Results for crystals of space group P1: volume per atom, formation energy and density

The following 17 crystals of space group P1 are shown with volume per atom, formation energy and density. The calculations used PBEsol and were run in VASP 6.6.1. Unlike the other values, the mean atomic mass follows directly from the formula.

| crystal | mean atomic mass (u) | volume per atom (Å³) | formation energy (eV/atom) | density (g/cm³) |
|---|---|---|---|---|
| Ta4Nb2C2N | 105 | 13.467 | -0.78 | 13.0 |
| CdAg2SnSe2S2 | 84 | 25.267 | -0.24 | 5.5 |
| Al2Ga3InN6 | 38 | 11.666 | -0.80 | 5.5 |
| Zn2CdHgS4 | 72 | 22.012 | -0.59 | 5.4 |
| Y2AlGa3N6 | 42 | 12.907 | -1.08 | 5.3 |
| ZnCu2SnSe2S2 | 67 | 21.007 | -0.43 | 5.3 |
| MgZnCd2Se4 | 79 | 26.172 | -0.74 | 5.0 |
| ZrTi3O8 | 30 | 10.161 | -3.23 | 4.9 |
| ZnAl6In3 | 57 | 19.844 | 0.11 | 4.8 |
| Zn3Al6In | 47 | 16.666 | 0.07 | 4.7 |
| K2Li8TaNbO10 | 26 | 10.801 | -2.33 | 4.0 |
| TiSiSnO6 | 32 | 14.659 | -2.44 | 3.7 |
| AlGaIn2S6 | 52 | 23.759 | -0.70 | 3.6 |
| Mg3ZnSi4N8 | 23 | 10.560 | -1.22 | 3.6 |
| Si11GeN16 | 22 | 10.672 | -1.17 | 3.4 |
| Na2H6SeSO10 | 16 | 11.108 | -1.30 | 2.4 |
| Mg3ZnCl8 | 35 | 27.834 | -1.64 | 2.1 |

The volume per atom is largest for Mg3ZnCl8 (27.834 Å³) and smallest for ZrTi3O8 (10.161 Å³). Most pairs of crystals follow one pattern. The one with the higher mean atomic mass also has the larger volume per atom. Not every pair fits. For Ta4Nb2C2N the mean atomic mass is 105 u, for Mg3ZnCl8 it is 35 u, so Ta4Nb2C2N has the higher mean atomic mass. Its volume per atom, 13.467 Å³, is still smaller than that of Mg3ZnCl8, 27.834 Å³. The mean volume per atom is 24.484 Å³ for the 3 crystals that contain cadmium and 15.365 Å³ for the rest.